### Computed density of states near the Fermi level and work function of films with (100) faces

For 10 films with (100) faces, the table gives the density of states near the Fermi level and work function as calculated with WC. The calculations were run in SIESTA. These values were computed on structures that had already been relaxed with PBE.

```
crystal        crystal structure    film  DOS within 0.2 eV of the Fermi level (states/eV per atom)  work function (eV)
AlCu(100)                   C2/m   6.0 Å                                                        0.3                4.13
SrPd2As2(100)             P4/nmm   6.7 Å                                                        0.7                3.85
NbMo2(100)                  Fmmm   6.4 Å                                                        1.4                3.28
WSiGe(100)                  I4mm   8.2 Å                                                        0.6                4.73
Al5Co2(100)                 C2/m  12.6 Å                                                        0.5                4.17
TiFeSb4(100)                I422   6.6 Å                                                        0.9                4.83
Ti2N(100)                 rutile   9.9 Å                                                        1.1                2.49
Pt2Si(100)                I4/mmm   6.0 Å                                                        0.3                5.10
LaScSi(100)               I4/mmm   8.7 Å                                                        1.5                2.13
TaNbN2(100)                 Imm2   8.9 Å                                                        0.5                3.93
```

There is a general tendency for the density of states near the Fermi level to fall as the work function rises, though not in every case. Compare TiFeSb4(100) and TaNbN2(100): the work function is larger for TiFeSb4(100) (4.83 eV, against 3.93 eV), but the density of states near the Fermi level is higher (0.9 states/eV per atom, against 0.5 states/eV per atom). A further case is WSiGe(100) compared with AlCu(100). Their work function values are 4.73 eV and 4.13 eV, so the larger work function belongs to WSiGe(100), while their density of states near the Fermi level values are 0.6 states/eV per atom and 0.3 states/eV per atom, which means the density of states near the Fermi level of WSiGe(100) is higher.